### Crystals that contain silicon and their calculated density, mean nearest-neighbour distance, Debye temperature and elastic constant C13

Calculated values of the density, mean nearest-neighbour distance, Debye temperature and elastic constant C13 are reported for 7 crystals that contain silicon. MACE 0.3.16 was used throughout, with MACE-MPA-0 as the method.

| crystal | density (g/cm³) | mean nearest-neighbour distance (Å) | elastic Debye temperature (K) | C13 (GPa) |
|---|---|---|---|---|
| ZnCdSi2O6 (R3) | 5.113 | 1.86 | 493 | 36.76 |
| Si9Ge5 (R3m) | 3.424 | 2.39 | 436 | 39.23 |
| Ti3Si3N8 (P-6) | 3.332 | 1.79 | 520 | 76.23 |
| Zn2SiSnO6 (R-3) | 5.816 | 1.95 | 369 | 86.24 |
| TaSiSb (P4/nmm) | 10.009 | 2.69 | 396 | 128.26 |
| NiIrSi4 (P4/mmm) | 6.921 | 2.39 | 332 | 148.05 |
| Pd3Ru3Si2Ge (P-6) | 9.728 | 2.48 | 347 | 168.32 |

The highest elastic constant C13 in the table is found for Pd3Ru3Si2Ge (168.32 GPa), and the lowest for ZnCdSi2O6 (36.76 GPa). In most cases, the Debye temperature is lower where the elastic constant C13 is higher. This tendency does not hold for Ti3Si3N8 and ZnCdSi2O6. Although Ti3Si3N8 has the higher elastic constant C13 of the two (76.23 GPa against 36.76 GPa), its Debye temperature, 520 K, is higher than that of ZnCdSi2O6, 493 K.